Here we compare 11 crystals that contain titanium by their mean nearest-neighbour distance and formation energy. The values are not measured but calculated, with PBEsol in VASP.

| crystal | structure | mean nearest-neighbour distance (Å) | formation energy (eV/atom) |
|---|---|---|---|
| TiNbAl10 | P312 | 2.79 | -0.1968 |
| TiAlAg | I4mm | 2.74 | -0.2379 |
| ZrHfTiSe6 | P3m1 | 2.62 | -0.9694 |
| TiWMoSi6 | Fmm2 | 2.61 | -0.5329 |
| Ti3Nb3Ga2 | Pmm2 | 2.58 | -0.2832 |
| TiAl8Cu2Rh | P422 | 2.52 | -0.2373 |
| Ti3Ni5 | Amm2 | 2.45 | -0.3814 |
| TiZnCdSe4 | I-4 | 2.44 | -0.6679 |
| HfTi2N3 | C2/m | 2.11 | -1.9433 |
| ZrTi4N5 | Immm | 2.11 | -1.9148 |
| Zr2TiNbO8 | I-4 | 1.94 | -3.1772 |

Looking down the column for formation energy, we find the highest value for TiNbAl10 (-0.1968 eV/atom) and the lowest for Zr2TiNbO8 (-3.1772 eV/atom). As a rule, though not always, the crystals whose formation energy is higher are also those whose mean nearest-neighbour distance is larger. An exception is TiAl8Cu2Rh: its formation energy is higher than that of ZrHfTiSe6 (-0.2373 eV/atom against -0.9694 eV/atom), yet its mean nearest-neighbour distance is smaller (2.52 Å against 2.62 Å). The mean formation energy is -2.0205 eV/atom for the 3 crystals that contain zirconium and -0.5601 eV/atom for the rest of the table.